Formation energy, band gap and mean nearest-neighbour distance of crystals that contain strontium

For 11 crystals that contain strontium, we calculated the formation energy, band gap and mean nearest-neighbour distance with r2SCAN, running VASP. Here is what came out. We did not calculate the mean atomic mass. It is simply worked out from the formula.

| crystal | structure | mean atomic mass (u) | formation energy (eV/atom) | band gap (eV) | mean nearest-neighbour distance (Å) |
|---|---|---|---|---|---|
| Sr2CuO4 | I4/mmm | 43.3 | -2.0507 | 0.0 | 2.0872 |
| Ba2SrTi3O9 | Pm | 43.3 | -3.4668 | 2.4 | 2.0748 |
| Sr3HfMn2O9 | P4/mmm | 46.3 | -2.9524 | 0.0 | 2.0786 |
| Sr2TiTaO6 | P4/mmm | 50.0 | -3.3675 | 0.0 | 2.1336 |
| SrAl2Ga2 | P-3m1 | 56.2 | -0.2405 | 0.0 | 2.7091 |
| SrMg2As2 | P-3m1 | 57.2 | -1.1664 | 1.7 | 2.7788 |
| SrCd2Si2 | P-3m1 | 73.7 | -0.0321 | 0.0 | 2.7783 |
| SrGeSe3 | cubic perovskite | 79.4 | -0.7771 | 0.0 | 2.7405 |
| SrCaCd2 | Heusler | 88.1 | -0.3510 | 0.0 | 3.4052 |
| SrLaBi | Imm2 | 145.2 | -0.8187 | 0.0 | 3.4072 |
| SrPt2 | cubic Laves | 159.3 | -0.9456 | 0.0 | 2.9269 |

As a rough rule here, the larger the mean nearest-neighbour distance, the higher the mean atomic mass. The trend does not hold for SrMg2As2 compared with SrGeSe3. With 2.7788 Å against 2.7405 Å, SrMg2As2 has the larger mean nearest-neighbour distance, but its mean atomic mass of 57.2 u is lower than that of SrGeSe3, which is 79.4 u.

SrCaCd2 and SrLaBi have almost the same mean nearest-neighbour distance (3.4052 Å and 3.4072 Å), but their mean atomic mass differs clearly, 88.1 u against 145.2 u. At the top end of the mean nearest-neighbour distance column is SrLaBi (3.4072 Å), and at the bottom end is Ba2SrTi3O9 (2.0748 Å).